Using VASP with r2SCAN, we calculated the maximum atomic spin moment and mean nearest-neighbour distance for 12 crystals of space group Fm-3m that contain fluorine. The table shows what came out.

| crystal | max. spin moment of an atom (μB) | mean nearest-neighbour distance (Å) |
|---|---|---|
| Rb2CoF6 | 3.5 | 2.107 |
| Cs2CoF6 | 3.5 | 2.147 |
| Rb2NaCoF6 | 3.2 | 2.166 |
| Rb2KCrF6 | 2.8 | 2.215 |
| TiCoF6 | 2.8 | 1.892 |
| Na2MnF6 | 2.8 | 1.998 |
| CoSnF6 | 2.8 | 1.978 |
| KIn2MoF6 | 2.6 | 2.322 |
| RbIn2MoF6 | 2.6 | 2.349 |
| CsIn2MoF6 | 2.5 | 2.383 |
| TiVF6 | 2.4 | 1.911 |
| Cs2CrF6 | 2.0 | 2.136 |

- CsIn2MoF6 has the largest mean nearest-neighbour distance here, 2.383 Å, while TiCoF6 has the smallest mean nearest-neighbour distance, 1.892 Å.
- The maximum atomic spin moment does not follow the mean nearest-neighbour distance in any obvious direction for this set.
- The series KIn2MoF6 2.322 Å, RbIn2MoF6 2.349 Å, CsIn2MoF6 2.383 Å swaps one element for the next one down its group, and each step raises the mean nearest-neighbour distance.